Comparison of crystals of space group I4/mmm by transverse speed of sound and Young's modulus

Calculated values of transverse speed of sound and Young's modulus for 12 crystals of space group I4/mmm are collected in the table. All calculations used LDA and were run in GPAW 26.7.0.

| crystal | transverse speed of sound (km/s) | Young's modulus (GPa) |
|---|---|---|
| Sn | 1.3 | 38.17 |
| Sr2Hg | 1.6 | 38.19 |
| CuAgSn | 1.5 | 62.68 |
| SrCu2Se2 | 2.0 | 68.66 |
| SnPb2TeSe2 | 1.9 | 75.90 |
| Ge | 2.7 | 94.48 |
| Si | 4.5 | 116.74 |
| BaPd2P2 | 2.6 | 138.20 |
| NbW2 | 2.8 | 329.22 |
| TaW2 | 2.7 | 350.69 |
| W2Mo | 3.0 | 385.79 |
| C | 11.3 | 978.47 |

C has the highest transverse speed of sound in the table, at 11.3 km/s, and Sn the lowest, at 1.3 km/s. Ordered by transverse speed of sound, the crystals fall roughly into the same order of Young's modulus. Si is an exception: its transverse speed of sound is higher than that of TaW2 (4.5 km/s against 2.7 km/s), yet its Young's modulus is lower (116.74 GPa against 350.69 GPa).